### Computed elastic constant C12 and minimum optical phonon frequency for crystals that contain oxygen

Listed below are the elastic constant C12 and minimum optical phonon frequency of 10 crystals that contain oxygen. All values were calculated with rigid-ion Morse in LAMMPS.

```
crystal            structure  C12 (GPa)  min. optical phonon at Γ (cm⁻¹)
TiSi2SnO8              P-4m2      62.30                            12.83
Mg4MnO5                 R-3m      97.53                           116.72
Mg3ZnSn2O8              R-3m     113.60                           137.37
Ca6GeO8                Fm-3m      56.65                           140.42
ZnSiO3                   R3c     166.59                           169.22
SrTiO3      cubic perovskite     125.94                           169.30
ZrGeO4               P-42_1m     224.21                           185.67
ZrGe2O6                P-31m     173.38                           192.36
MgSiO3                   R-3     153.99                           194.92
Sc2O3                   R-3c     149.80                           257.92
```

The crystals with a higher elastic constant C12 mostly also have a higher minimum optical phonon frequency. Compared with Sc2O3, ZrGeO4 has the higher elastic constant C12 (224.21 GPa against 149.80 GPa), yet its minimum optical phonon frequency is lower, at 185.67 cm⁻¹ against 257.92 cm⁻¹. The same holds for Mg4MnO5 and Ca6GeO8: although the elastic constant C12 of Mg4MnO5 (97.53 GPa) is higher than that of Ca6GeO8 (56.65 GPa), the minimum optical phonon frequency of Mg4MnO5 (116.72 cm⁻¹) is lower than that of Ca6GeO8 (140.42 cm⁻¹). Among these crystals, ZrGeO4 has the highest elastic constant C12, at 224.21 GPa, and Ca6GeO8 the lowest elastic constant C12, at 56.65 GPa.